### Crystals that contain iron: mean nearest-neighbour distance and net spin moment per atom

The mean nearest-neighbour distance and net spin moment per atom of 10 crystals that contain iron in this table come from PBEsol calculations in the unnamed code.

```
crystal	structure	mean nearest-neighbour distance (Å)	net moment per atom (μB)
Fe4Co4CN	P4/mmm	1.9871	1.296
RbFeF4	P4/mmm	2.0981	0.000
TaFePb2O6	I4/m	2.1187	0.500
MnFe3	P4/mmm	2.4061	1.790
AlInFe2Co4	R-3m	2.4101	1.252
FeNi6Cu	Cmmm	2.4513	0.759
FeCo2Pt	Pmmm	2.4733	1.586
ZnFeTe2	P-4m2	2.5638	0.000
Ga2FeTe4	P-42m	2.5822	0.553
MnFeNi2Pt4	I4/mmm	2.6407	1.178
```

A similar mean nearest-neighbour distance need not mean a similar net spin moment per atom. FeNi6Cu has 2.4513 Å and 0.759 μB, FeCo2Pt has 2.4733 Å and 1.586 μB. Here the mean nearest-neighbour distance says little about the net spin moment per atom. 3 crystals here contain cobalt. Their net spin moment per atom averages 1.378 μB, against 0.683 μB for the others.